## Table of band gap and density for crystals that contain oxygen

For 10 crystals that contain oxygen, the band gap and density given below were calculated with TPSS using VASP 6.6.1.

| crystal | structure | band gap (eV) | density (g/cm³) |
|---|---|---|---|
| Al4CO4 | Cmc2_1 | 4.001 | 2.7 |
| Ba2TaBiO6 | P4/mmm | 0.000 | 7.9 |
| Ba2TaSbO6 | Fm-3m | 1.763 | 7.2 |
| Ga2Si2O7 | C2/m | 3.760 | 4.4 |
| SrTiO3 | cubic perovskite | 1.894 | 5.0 |
| AlGa3O6 | R3 | 3.305 | 5.8 |
| WO3 | ReO3 type | 0.511 | 6.8 |
| Ba3Ti2SnO9 | Amm2 | 2.339 | 6.3 |
| BaTaNO2 | P4/mmm | 0.387 | 8.7 |
| SnO2 | I4_1/amd | 1.625 | 6.0 |

The highest density, 8.7 g/cm³, belongs to BaTaNO2, the lowest, 2.7 g/cm³, to Al4CO4. Crystals with a larger band gap generally have a lower density.

Ba2TaSbO6 departs from this: its band gap is larger than that of WO3 (1.763 eV against 0.511 eV), yet its density is higher (7.2 g/cm³ against 6.8 g/cm³). The density averages 7.9 g/cm³ among the 3 crystals that contain tantalum and 5.3 g/cm³ among the rest.